# Gap between filled and empty levels, change in volume per atom, distance to the site's neighbours and maximum atomic spin moment of point defects in crystals that contain zinc

Unnamed-code calculations with HISS provided the gap between filled and empty levels, change in volume per atom, distance to the site's neighbours and maximum atomic spin moment of the 6 point defects in crystals that contain zinc in the table.

```
crystal     crystal structure                      defect  gap between filled and empty levels (eV)  change in volume (%)  mean distance to neighbours (Å)  max. spin moment of an atom (μB)
ZnS                  wurtzite  Pt-doped, cell of 36 atoms                                     1.883                  0.35                           2.3943                              1.08
Cu2ZnSnS4                 I-4  Ta-doped, cell of 32 atoms                                     1.230                 -0.37                           2.3484                              0.59
InGaZnO4                  R3m  Ag-doped, cell of 28 atoms                                     2.487                 -0.30                           2.1696                              0.91
Cu2ZnSnSe4              I-42m  Nb-doped, cell of 40 atoms                                     1.461                 -0.32                           2.4766                              0.76
ZnGeO3                   Pnma   P-doped, cell of 40 atoms                                     2.460                  4.58                           2.2728                              0.39
ZnTe                 wurtzite   P-doped, cell of 36 atoms                                     1.321                  1.09                           2.8096                              0.49
```

A larger distance to the site's neighbours tends to accompany a smaller gap between filled and empty levels, though not in every case. Nb-doped Cu2ZnSnSe4 departs from this tendency: its distance to the site's neighbours is larger than that of Ta-doped Cu2ZnSnS4 (2.4766 Å against 2.3484 Å), yet its gap between filled and empty levels is larger (1.461 eV against 1.230 eV). The gap between filled and empty levels ranges from 1.230 eV for Ta-doped Cu2ZnSnS4 to 2.487 eV for Ag-doped InGaZnO4.